The table lists distance to the site's neighbours and density of states near the Fermi level for 9 point defects in crystals that contain sulfur. All values were calculated with PBE in VASP 6.6.1.

<table>
<tr><th>crystal</th><th>crystal structure</th><th>defect</th><th>mean distance to neighbours (Å)</th><th>DOS within 0.4 eV of the Fermi level (states/eV per atom)</th></tr>
<tr><td>HfTeS</td><td>–</td><td>8.33% Bi, sheet</td><td>3.06</td><td>0.26</td></tr>
<tr><td>Hg5Te4S</td><td>R3m</td><td>25% Cl</td><td>2.90</td><td>0.25</td></tr>
<tr><td>ZrSnSe2S2</td><td>–</td><td>8.33% Cl, sheet</td><td>2.84</td><td>0.13</td></tr>
<tr><td>Hf3As2S3</td><td>P-62m</td><td>P-doped, cell of 24 atoms</td><td>2.82</td><td>0.18</td></tr>
<tr><td>Hf2S</td><td>Cmcm</td><td>Cl-doped, −0.75% biaxial strain in the (11-20) plane, cell of 24 atoms</td><td>2.67</td><td>0.48</td></tr>
<tr><td>NbWSe2S2</td><td>–</td><td>12.5% As, sheet</td><td>2.62</td><td>0.49</td></tr>
<tr><td>TaS2</td><td>–</td><td>14.3% In, sheet</td><td>2.60</td><td>0.37</td></tr>
<tr><td>In2FeS4</td><td>spinel</td><td>12.5% Co</td><td>2.37</td><td>0.42</td></tr>
<tr><td>CuS2</td><td>Pa-3</td><td>Co-doped, cell of 24 atoms</td><td>2.30</td><td>0.49</td></tr>
</table>

Where the density of states near the Fermi level is higher, the distance to the site's neighbours is usually smaller. The tendency fails for HfTeS with 8.33% Bi and ZrSnSe2S2 with 8.33% Cl. The density of states near the Fermi level is 0.26 states/eV per atom for HfTeS with 8.33% Bi and 0.13 states/eV per atom for ZrSnSe2S2 with 8.33% Cl. The distance to the site's neighbours is 3.06 Å for HfTeS with 8.33% Bi and 2.84 Å for ZrSnSe2S2 with 8.33% Cl, so that of HfTeS with 8.33% Bi is larger. Cl-doped Hf2S and TaS2 with 14.3% In likewise run against the tendency. The density of states near the Fermi level of Cl-doped Hf2S, 0.48 states/eV per atom, is higher than that of TaS2 with 14.3% In, 0.37 states/eV per atom. The distance to the site's neighbours of Cl-doped Hf2S, 2.67 Å, is still larger than that of TaS2 with 14.3% In, 2.60 Å.